### Calculated change in volume per atom and distance to the site's neighbours for point defects in crystals that contain gallium

For 9 point defects in crystals that contain gallium, the table reports the change in volume per atom and distance to the site's neighbours, computed at the MACE-MPA-0+D3(BJ) level in MACE.

| crystal | crystal structure | defect | change in volume (%) | mean distance to neighbours (Å) |
|---|---|---|---|---|
| Al2Ga2AsP3 | Fmm2 | Cd-doped, cell of 32 atoms | 1.6 | 2.5385 |
| Ga2In3As3P2 | R3m | 11.1% Te | 1.3 | 2.7950 |
| AlGaIn2P4 | Pm | 12.5% Si | 0.9 | 2.4878 |
| GaSb | zinc blende | 6.25% Ta | 0.1 | 2.6728 |
| Al3Ga2Sb5 | R3m | Ge-doped, cell of 30 atoms | 0.1 | 2.6842 |
| AlGa3As3P | Cm | 8.33% Ge | -0.3 | 2.4531 |
| GaInS2 | P6_3mc | 12.5% Si, +1.5% biaxial strain in the (0001) plane | -0.5 | 2.3235 |
| GaInO3 | R32 | Al-doped, cell of 40 atoms | -0.8 | 1.9654 |
| GaSe | P-6m2 | 6.25% Ir | -4.4 | 2.4528 |

Within the table, the distance to the site's neighbours is largest for Ga2In3As3P2 with 11.1% Te, at 2.7950 Å, and smallest for Al-doped GaInO3, at 1.9654 Å. Across the table, the distance to the site's neighbours mostly rises with the change in volume per atom, though not in every case. One case that departs from this is Cd-doped Al2Ga2AsP3, whose change in volume per atom of 1.6 % exceeds the 0.1 % of Ge-doped Al3Ga2Sb5, while its distance to the site's neighbours of 2.5385 Å is smaller than the 2.6842 Å of Ge-doped Al3Ga2Sb5.